Crystals that contain titanium compared by effective electron mass and minimum direct gap

Calculations with PBEsol+U, run in SIESTA, supplied the effective electron mass and minimum direct gap of the 13 crystals that contain titanium collected in the table below. The crystal structures used here had previously been brought to equilibrium with PBEsol. One column stands apart: the mean atomic mass is read off the formula, not obtained from the calculations.

| crystal | structure | electron mass (mₑ) | mean atomic mass (u) | minimum direct gap (eV) |
|---|---|---|---|---|
| Y2TiSnO6 | R32 | 4.292 | 44 | 1.0 |
| HfTiGe2O6 | P4/mmm | 0.253 | 47 | 1.6 |
| TiSnPb2O6 | P4/mmm | 0.298 | 68 | 2.1 |
| Ba3Ti2SnO9 | P4/mmm | 0.679 | 51 | 2.3 |
| Ba3ZrTi2O9 | P4mm | 0.689 | 50 | 2.3 |
| TiGe2SnO6 | P4mm | 0.480 | 41 | 2.4 |
| BaTi2PbO6 | Amm2 | 0.796 | 54 | 2.7 |
| Ba2SrTi3O9 | Pm | 0.737 | 43 | 2.9 |
| KTi2BiO6 | Pmm2 | 1.317 | 44 | 3.3 |
| ZrTiO4 | Pc | 1.711 | 34 | 3.3 |
| Sr2ZrTiO6 | Amm2 | 0.702 | 41 | 3.3 |
| KScTi2O6 | Pmm2 | 1.488 | 28 | 3.5 |
| KTi2AlO6 | Pmm2 | 0.982 | 26 | 3.7 |

The mean atomic mass and the minimum direct gap tend to pull in opposite directions: where the mean atomic mass is higher, the minimum direct gap is usually smaller. The comparison between BaTi2PbO6 and Y2TiSnO6 breaks the pattern. The mean atomic mass is 54 u for BaTi2PbO6 and 44 u for Y2TiSnO6, but the minimum direct gap of BaTi2PbO6, 2.7 eV, is larger than the 1.0 eV found for Y2TiSnO6. A mean minimum direct gap of 3.5 eV for the 3 crystals that contain potassium stands against 2.4 eV for all the others.